Each row holds one of 9 crystals that contain silicon, with its density and formation energy as calculated by SevenNet-0 in SevenNet.

| crystal | density (g/cm³) | formation energy (eV/atom) |
|---|---|---|
| SiSnPbC (Cm) | 6.49 | 0.5056 |
| HfTiNb2Si8 (Cm) | 5.75 | -0.5578 |
| CoIrSi2 (P2_1) | 10.28 | -0.6043 |
| Ni2Pt4IrRuSi8 (Cm) | 10.30 | -0.6529 |
| TiSiP2O (Cc) | 2.74 | -1.0544 |
| Si2GeSnO8 (Imm2) | 5.43 | -2.0523 |
| ZrSiO4 (P-42_1m) | 4.81 | -2.8378 |
| TiSiO4 (P2) | 2.31 | -2.9175 |
| Y2Si2O7 (P2_1/m) | 3.93 | -3.2609 |

- The density ranges from 2.31 g/cm³ for TiSiO4 to 10.30 g/cm³ for Ni2Pt4IrRuSi8.
- Crystals with a higher formation energy mostly have a higher density as well.
- SiSnPbC and Ni2Pt4IrRuSi8 run against this tendency: SiSnPbC has the higher formation energy (0.5056 eV/atom against -0.6529 eV/atom), yet its density is lower (6.49 g/cm³ against 10.30 g/cm³).
- The mean density is 3.84 g/cm³ among the 5 crystals that contain oxygen and 8.21 g/cm³ among the others.